Overview of the calculated ionisation energy and band gap of films that contain aluminium

The ionisation energy and band gap reported here for 10 films that contain aluminium are calculated values. They were obtained with SIESTA, using PBEsol. The structures used here were obtained from a previous relaxation with r2SCAN.

<table>
<tr><th>crystal</th><th>crystal structure</th><th>film</th><th>ionisation energy (eV)</th><th>band gap (eV)</th></tr>
<tr><td>AlBSbN(11-20)</td><td>P3m1</td><td>6.8 Å</td><td>4.4</td><td>0.278</td></tr>
<tr><td>SrAlSnH(11-20)</td><td>P3m1</td><td>8.9 Å</td><td>3.7</td><td>0.431</td></tr>
<tr><td>InAlN2(11-20)</td><td>R3m</td><td>5.0 Å</td><td>4.8</td><td>0.480</td></tr>
<tr><td>AlGaIn4N6(010)</td><td>Cm</td><td>15.3 Å</td><td>5.1</td><td>0.711</td></tr>
<tr><td>AlGaIn2P4(010)</td><td>Cm</td><td>10.0 Å</td><td>5.3</td><td>1.056</td></tr>
<tr><td>AlInSbP(11-20)</td><td>R3m</td><td>4.3 Å</td><td>5.3</td><td>1.718</td></tr>
<tr><td>AlGa2N3(100)</td><td>Cmc2_1</td><td>9.5 Å</td><td>5.9</td><td>2.304</td></tr>
<tr><td>Al2CO(11-20)</td><td>P-6m2</td><td>3.5 Å</td><td>5.5</td><td>2.350</td></tr>
<tr><td>ScAl2GaO6(10-10)</td><td>P-3m1</td><td>8.2 Å</td><td>6.2</td><td>2.501</td></tr>
<tr><td>AlN(110)</td><td>zinc blende</td><td>15.5 Å</td><td>5.6</td><td>2.734</td></tr>
</table>

Of the crystals listed, ScAl2GaO6(10-10) has the highest ionisation energy (6.2 eV) and SrAlSnH(11-20) the lowest ionisation energy (3.7 eV). The band gaps and ionisation energies in the table are broadly correlated: crystals with a larger band gap mostly show a higher ionisation energy. One deviation from the trend is found when SrAlSnH(11-20) is compared with AlBSbN(11-20): with a larger band gap (0.431 eV against 0.278 eV), SrAlSnH(11-20) nevertheless has an ionisation energy that is lower (3.7 eV against 4.4 eV).